## Computed Fermi velocity and density of states near the Fermi level for crystals that contain platinum

Using GPAW at the RPBE level, we obtained the Fermi velocity and density of states near the Fermi level of 11 crystals that contain platinum, as listed below. Each structure had been relaxed with PBE before the present calculations. Only the mean atomic mass is derived from the formula, not from the calculations.

| crystal | mean Fermi velocity (×10⁵ m/s) | DOS within 0.2 eV of the Fermi level (states/eV per atom) | mean atomic mass (u) |
|---|---|---|---|
| LiPt (WC type) | 8.654 | 0.31 | 101.01 |
| Al2CuPt (Cm) | 7.763 | 0.26 | 78.15 |
| PtSb (NiAs type) | 7.411 | 0.49 | 158.42 |
| Cu2Pt (Immm) | 6.443 | 0.41 | 107.39 |
| PtRu2 (CdI2 type) | 5.092 | 1.06 | 132.41 |
| PtTeS (P3m1) | 4.387 | 0.26 | 118.25 |
| CoPtB2 (Amm2) | 3.814 | 0.45 | 68.91 |
| NiPtAsI (P3m1) | 3.394 | 0.62 | 113.90 |
| MnFePt2 (I-4m2) | 3.243 | 0.74 | 125.24 |
| CoCu2Pt (Cmmm) | 2.821 | 1.06 | 95.28 |
| Fe2PtRu (P4/mmm) | 2.124 | 1.55 | 101.96 |

LiPt shows the highest Fermi velocity in the set, 8.654 ×10⁵ m/s, and Fe2PtRu the lowest, 2.124 ×10⁵ m/s. With few exceptions, the Fermi velocity is lower where the density of states near the Fermi level is higher. For PtSb and PtTeS, the trend does not hold: the density of states near the Fermi level is 0.49 states/eV per atom for PtSb and 0.26 states/eV per atom for PtTeS, whereas the Fermi velocity is 7.411 ×10⁵ m/s and 4.387 ×10⁵ m/s, respectively, so the Fermi velocity of PtSb is higher.